The following table summarizes calculated formation energy, lattice parameter c, volume per atom and density for 8 crystals of space group Immm that contain platinum. The calculations employed PBE as implemented in SIESTA.

```json
[
  {"crystal": "Pt2Os", "formation energy (eV/atom)": 0.15, "c (Å)": 8.2880, "volume per atom (Å³)": 15.1, "density (g/cm³)": 21.3},
  {"crystal": "Pt2Ir", "formation energy (eV/atom)": 0.09, "c (Å)": 8.3339, "volume per atom (Å³)": 15.2, "density (g/cm³)": 21.2},
  {"crystal": "Pt2W", "formation energy (eV/atom)": -0.34, "c (Å)": 8.3493, "volume per atom (Å³)": 15.5, "density (g/cm³)": 20.5},
  {"crystal": "Pt2Ru", "formation energy (eV/atom)": 0.03, "c (Å)": 8.2945, "volume per atom (Å³)": 15.0, "density (g/cm³)": 18.2},
  {"crystal": "Pt2Rh", "formation energy (eV/atom)": -0.01, "c (Å)": 8.3223, "volume per atom (Å³)": 15.1, "density (g/cm³)": 18.1},
  {"crystal": "VPt2", "formation energy (eV/atom)": -0.56, "c (Å)": 8.4279, "volume per atom (Å³)": 14.7, "density (g/cm³)": 16.6},
  {"crystal": "Ti2Pt", "formation energy (eV/atom)": -0.29, "c (Å)": 7.8985, "volume per atom (Å³)": 16.8, "density (g/cm³)": 9.6},
  {"crystal": "CoPt2Si6", "formation energy (eV/atom)": -0.41, "c (Å)": 11.9636, "volume per atom (Å³)": 15.2, "density (g/cm³)": 7.5}
]
```

Among the crystals considered, CoPt2Si6 has the largest lattice parameter c (11.9636 Å), while Ti2Pt has the smallest (7.8985 Å). Crystals with a higher formation energy tend to have a smaller lattice parameter c. One departure from the trend concerns Pt2Ir and Ti2Pt: the formation energy of Pt2Ir is higher (0.09 eV/atom versus -0.29 eV/atom), yet its lattice parameter c (8.3339 Å) is larger than that of Ti2Pt (7.8985 Å).